In the table that follows, 15 crystals of space group P4/mmm are listed together with their bulk modulus and density. These values were not measured but calculated, with PBE in the unnamed plane-wave code.

```
crystal    bulk modulus (GPa)  density (g/cm³)
Pt8Si3Ge                  198           14.736
YCd4SbO4                   75            6.518
TaNbRu2                   234           12.289
CdHgS2                     69            7.396
YCd4BiO4                   69            7.087
ZrInN2                    185            7.547
Y2BiSb                     57            6.861
Sn2TeSe                    45            6.064
CsRbBr2                    13            3.964
Li2MgAg                    33            3.377
Pd2SiGe                   138            8.595
LaPd2As2                   93            8.257
Lu2SeS                     92            9.120
YScCu2                     77            5.632
Ba2HfPbO6                 129            8.075
```

In most cases, a crystal with a higher density than another also had a higher bulk modulus. This did not hold for Lu2SeS and ZrInN2. The density of Lu2SeS was higher (9.120 g/cm³ against 7.547 g/cm³), while its bulk modulus was lower (92 GPa against 185 GPa). Of all the crystals listed, Pt8Si3Ge had the highest density and Li2MgAg the lowest.